### The maximum atomic spin moment and band gap on the k-point mesh of crystals that contain lithium

This table collects calculated values of maximum atomic spin moment and band gap on the k-point mesh for 9 crystals that contain lithium. The calculations used r2SCAN as implemented in VASP. The structures used here come from an earlier relaxation with PBE+U. Zero stands for any gap under 0.1 eV. Unlike the other columns, the mean atomic mass requires no calculation beyond the formula.

| crystal | structure | mean atomic mass (u) | max. spin moment of an atom (μB) | gap on the k-point mesh (eV) |
|---|---|---|---|---|
| Li2MnRhF7 | Ima2 | 28 | 4.6 | 1.6 |
| LiHfCoO4 | Imma | 44 | 0.0 | 1.6 |
| Rb2LiCo3F12 | C2/m | 32 | 3.2 | 1.2 |
| Li2FePdF7 | Imma | 28 | 4.3 | 1.1 |
| Na4Li2Mn3O6 | C2/c | 24 | 4.4 | 1.0 |
| Li5Mn5Sn2O12 | C2 | 31 | 4.5 | 0.4 |
| Li2V3WO8 | C2/c | 34 | 1.9 | 0.0 |
| NaLi2Cr6O12 | P-3 | 26 | 2.6 | 0.0 |
| Rb2LiNiF6 | Fm-3m | 35 | 2.1 | 0.0 |

At 4.6 μB, the maximum atomic spin moment of Li2MnRhF7 is the largest in the table. At the other end stands LiHfCoO4, with 0.0 μB. Crystals with a higher mean atomic mass tend to have a smaller maximum atomic spin moment. Li5Mn5Sn2O12 and NaLi2Cr6O12 form an exception. The mean atomic mass of Li5Mn5Sn2O12 (31 u) is higher than that of NaLi2Cr6O12 (26 u). Even so, the maximum atomic spin moment of Li5Mn5Sn2O12 (4.5 μB) is larger than that of NaLi2Cr6O12 (2.6 μB). Of the crystals in the table, 3 contain manganese. Their maximum atomic spin moment averages 4.5 μB, against 2.4 μB for the others.